# Point defects in crystals that contain selenium compared by gap between filled and empty levels, maximum shift of a host atom and defect formation energy

The table lists the gap between filled and empty levels, maximum shift of a host atom and defect formation energy of 6 point defects in crystals that contain selenium, calculated with r2SCAN in the unnamed plane-wave code.

| crystal | crystal structure | defect | gap between filled and empty levels (eV) | max. shift of a host atom (Å) | defect formation energy (eV) |
|---|---|---|---|---|---|
| BaSc2Se4O12 | P-1 | O interstitial, cell of 39 atoms | 4.3 | 0.44 | −0.04 |
| Ga2Se3 | I4_1md | Se vacancy (3-fold site), cell of 39 atoms | 1.9 | 1.06 | 1.17 |
| Zn2Hg3Te4Se | R3m | Zn vacancy (next to 4 Te), cell of 29 atoms | 0.0 | 0.29 | 2.09 |
| Zn2CdHg3Se3S3 | P31m | Hg-on-Se antisite, cell of 36 atoms | 0.1 | 1.06 | 2.78 |
| Zn4SeS3 | P-43m | Se vacancy, cell of 31 atoms | 2.4 | 0.37 | 3.94 |
| MgZn6Te2Se5 | R3m | Se vacancy (site 5 of 5), cell of 41 atoms | 0.7 | 0.73 | 4.06 |

The data give no clear link between the maximum shift of a host atom and the defect formation energy.

The defect energies refer to neutral defects, with atoms exchanged with the pure elements.